# Fermi velocity and density of states near the Fermi level of crystals with the Heusler structure from calculation

For 11 crystals with the Heusler structure, the Fermi velocity and density of states near the Fermi level given below were calculated with MS2 using GPAW. All structures were taken after a relaxation with PBEsol.

| crystal | mean Fermi velocity (×10⁵ m/s) | DOS within 0.2 eV of the Fermi level (states/eV per atom) |
|---|---|---|
| MnGaCo2 | 2.822 | 0.43 |
| GaPt2Re | 3.008 | 1.10 |
| TiAlNi2 | 3.160 | 0.80 |
| TiHgPd2 | 4.131 | 0.72 |
| GaPt2W | 4.672 | 0.76 |
| ScAlAu2 | 7.340 | 0.43 |
| ScInAu2 | 7.569 | 0.42 |
| Au2PtSn | 7.631 | 0.47 |
| MgScAu2 | 7.939 | 0.47 |
| Au2PdSn | 8.636 | 0.41 |
| ZnAg2Sn | 10.853 | 0.33 |

The highest density of states near the Fermi level belongs to GaPt2Re, at 1.10 states/eV per atom. The lowest belongs to ZnAg2Sn, at 0.33 states/eV per atom. Crystals with a higher density of states near the Fermi level mostly have a lower Fermi velocity. GaPt2W and MnGaCo2 go against this tendency: GaPt2W has the higher density of states near the Fermi level (0.76 states/eV per atom against 0.43 states/eV per atom), yet its Fermi velocity, 4.672 ×10⁵ m/s, is higher than that of MnGaCo2, 2.822 ×10⁵ m/s. Averaged over the 3 crystals that contain platinum, the density of states near the Fermi level is 0.78 states/eV per atom. For the remaining crystals the mean is 0.50 states/eV per atom.